Computed values for crystals that contain zirconium: density, mean nearest-neighbour distance and transverse speed of sound

What follows is a table of 9 crystals that contain zirconium. The density, mean nearest-neighbour distance and transverse speed of sound given for each were calculated in SIESTA 5.4.2 with RPBE.

| crystal | structure | density (g/cm³) | mean nearest-neighbour distance (Å) | transverse speed of sound (km/s) |
|---|---|---|---|---|
| ZrTa | Cmmm | 10.966 | 2.9679 | 1.7 |
| ZrW | Cmmm | 12.052 | 2.9011 | 2.0 |
| ZrW2Mo | P2/m | 13.174 | 2.7817 | 2.4 |
| ZrC | zinc blende | 5.116 | 2.2160 | 2.8 |
| ZrO2 | I4_1/amd | 4.576 | 2.0981 | 2.9 |
| Zr4Co4Sb3As | P-43m | 7.644 | 2.6259 | 3.2 |
| ZrSnO3 | cubic perovskite | 5.780 | 2.2741 | 3.5 |
| ZrGeO3 | cubic perovskite | 4.891 | 2.2516 | 3.8 |
| SrZrO3 | cubic perovskite | 5.053 | 2.2787 | 4.2 |

- Of all the crystals in the table, SrZrO3 has the highest transverse speed of sound, 4.2 km/s, and ZrTa the lowest, 1.7 km/s.
- Crystals with a higher transverse speed of sound tend to have a lower density, though the rule is not without exceptions.
- One departure from the rule is found in ZrW2Mo, whose transverse speed of sound of 2.4 km/s is higher than the 1.7 km/s of ZrTa, while its density of 13.174 g/cm³ is higher than the 10.966 g/cm³ of ZrTa.
- Averaged over the 4 crystals that contain oxygen, the transverse speed of sound comes to 3.6 km/s, compared with 2.4 km/s for the rest.